Films with (010) faces that contain nitrogen: density of states near the Fermi level, surface energy and work function

The table lists density of states near the Fermi level, surface energy and work function for 7 films with (010) faces that contain nitrogen. All values were calculated with PBE in SIESTA 5.4.2.

```
crystal        crystal structure   film  DOS within 0.2 eV of the Fermi level (states/eV per atom)  surface energy (J/m²)  work function (eV)
Ta2WCN2(010)                Amm2  4.6 Å                                                       0.97                  3.361                 4.1
W2MoN3(010)                   Cm  4.3 Å                                                       0.66                  2.124                 4.0
Ti3MoN2(010)                Imm2  6.3 Å                                                       1.03                  1.991                 3.0
Hf2CN(010)                  Pmmn  6.9 Å                                                       0.21                  1.686                 2.7
HfTi2N3(010)                Immm  8.7 Å                                                       0.45                  1.465                 2.4
AlWMo2N4(010)                 Cm  4.6 Å                                                       0.25                  1.302                 3.5
Sr4In2PN(010)               Amm2  5.9 Å                                                       0.67                  0.787                 2.1
```

Work function ranges from 2.1 eV for Sr4In2PN(010) to 4.1 eV for Ta2WCN2(010). Work function and surface energy tend to rise together. Where the work function is larger, the surface energy is mostly higher. Compare AlWMo2N4(010) with Hf2CN(010). AlWMo2N4(010) has the larger work function (3.5 eV against 2.7 eV), but its surface energy is lower (1.302 J/m² against 1.686 J/m²). Split the table by whether the crystals contain tungsten. The 3 that do have a mean work function of 3.9 eV. The others average 2.5 eV.